Computed effective electron mass and volume per atom of crystals of three elements

Each row holds one of 16 crystals of three elements. The columns give effective electron mass and volume per atom. The values come from calculations with PBE in CP2K 2026.2.

```json
[
  {"crystal": "Y3C2I", "structure": "P-3m1", "electron mass (mₑ)": 0.310, "volume per atom (Å³)": 20.999},
  {"crystal": "NaLaO2", "structure": "R-3m", "electron mass (mₑ)": 0.430, "volume per atom (Å³)": 16.669},
  {"crystal": "Ge2SnS6", "structure": "C2", "electron mass (mₑ)": 0.385, "volume per atom (Å³)": 25.823},
  {"crystal": "LiAgF2", "structure": "Pmn2_1", "electron mass (mₑ)": 0.723, "volume per atom (Å³)": 13.651},
  {"crystal": "Al2GaP3", "structure": "P3m1", "electron mass (mₑ)": 0.349, "volume per atom (Å³)": 20.871},
  {"crystal": "BaSnO3", "structure": "cubic perovskite", "electron mass (mₑ)": 0.110, "volume per atom (Å³)": 14.849},
  {"crystal": "AgNbO3", "structure": "R-3", "electron mass (mₑ)": 1.900, "volume per atom (Å³)": 14.006},
  {"crystal": "ScGaN2", "structure": "Cm", "electron mass (mₑ)": 0.357, "volume per atom (Å³)": 13.264},
  {"crystal": "Mg3ZnO4", "structure": "Pm-3m", "electron mass (mₑ)": 0.260, "volume per atom (Å³)": 9.939},
  {"crystal": "LuAlO3", "structure": "P6_3/mmc", "electron mass (mₑ)": 0.367, "volume per atom (Å³)": 11.601},
  {"crystal": "TaVO5", "structure": "P2_1/m", "electron mass (mₑ)": 2.382, "volume per atom (Å³)": 13.137},
  {"crystal": "Ca2OsH6", "structure": "Fm-3m", "electron mass (mₑ)": 0.732, "volume per atom (Å³)": 10.610},
  {"crystal": "TiNiSi", "structure": "half-Heusler", "electron mass (mₑ)": 0.930, "volume per atom (Å³)": 14.474},
  {"crystal": "Cd2As2O7", "structure": "C2/m", "electron mass (mₑ)": 0.261, "volume per atom (Å³)": 14.503},
  {"crystal": "PbSO4", "structure": "Pmn2_1", "electron mass (mₑ)": 0.796, "volume per atom (Å³)": 15.833},
  {"crystal": "Na8S3O", "structure": "Pm-3m", "electron mass (mₑ)": 0.289, "volume per atom (Å³)": 21.243}
]
```

In this table the volume per atom and the effective electron mass show no clear relation. Of the crystals in the table, TaVO5 has the largest effective electron mass, at 2.382 mₑ. The smallest effective electron mass belongs to BaSnO3, at 0.110 mₑ. Volumes from PBE tend to be slightly too large. The resulting densities are slightly too low.